For this table we took 12 crystals that contain lithium and ran PBE+U calculations in VASP 6.6.1 to get their band gap on the k-point mesh, maximum atomic spin moment, volume per atom and formation energy. Zero stands for any gap under 0.1 eV.

```
crystal      structure  gap on the k-point mesh (eV)  max. spin moment of an atom (μB)  volume per atom (Å³)  formation energy (eV/atom)
LiEu2Ge2        P4/mbm                           0.0                               6.8                  27.3                       -0.49
Cs2LiMn3F12       R-3m                           1.6                               3.8                  16.1                       -2.97
BaLiFeF6         P-31c                           4.1                               4.4                  15.3                       -3.35
Li2Zr2MnF14       C2/m                           0.0                               3.1                  13.8                       -3.42
LiMn3F7           C2/c                           2.5                               4.7                  13.4                       -2.88
LiV2GaO7            C2                           2.8                               0.0                  12.4                       -2.35
Li2FeSi2O6        C2/c                           3.3                               3.7                  12.2                       -2.72
LiVMnF6           P321                           2.6                               4.7                  11.9                       -3.16
Li4VF8              P2                           2.1                               1.0                  11.9                       -3.13
LiTaCoO4        P4_322                           3.0                               2.7                  11.4                       -2.61
LiMnCoF6          P321                           1.1                               3.8                  11.3                       -2.73
LiVCoF6           P321                           2.4                               2.8                  11.3                       -2.94
```

Of all the crystals, LiEu2Ge2 had the highest formation energy, -0.49 eV/atom, and Li2Zr2MnF14 had the lowest formation energy, -3.42 eV/atom. Knowing the maximum atomic spin moment of a crystal in this set told us little about its formation energy. When we split the table, the 8 crystals that contain fluorine averaged a formation energy of -3.07 eV/atom and the rest one of -2.04 eV/atom.